Table of transverse speed of sound, shear modulus and elastic constant C11 for crystals of three elements

For 11 crystals of three elements, the transverse speed of sound, shear modulus and elastic constant C11 were calculated with PBE using CP2K, and the results are collected below.

```
crystal          structure  transverse speed of sound (km/s)  shear modulus (GPa)  C11 (GPa)
Rb2WCl6              Fm-3m                              1.25                    6      16.64
Pb2SeS                R-3m                              1.98                   30      87.14
ZnGa2Se4               I-4                              2.22                   24      57.38
Zn2TeS                 R3m                              2.30                   26      90.34
ScAgS2                 R3m                              2.32                   23      99.80
Li6BiSb               R-3m                              2.41                   24      78.72
CoPtSi        half-Heusler                              2.54                   72     343.36
SiGe4Sn               P3m1                              2.84                   39     110.97
Ge2SeS                R-3m                              3.08                   47     120.13
SrTaO3    cubic perovskite                              3.28                   86     369.96
Sc3PbC               Pm-3m                              3.53                   77     208.23
```

Rb2WCl6 sits at the bottom of the transverse speed of sound range with 1.25 km/s, and Sc3PbC at the top with 3.53 km/s. In most cases, the higher the transverse speed of sound, the higher the elastic constant C11. Compared with Zn2TeS, Li6BiSb has a higher transverse speed of sound (2.41 km/s versus 2.30 km/s) and yet a lower elastic constant C11 (78.72 GPa versus 90.34 GPa).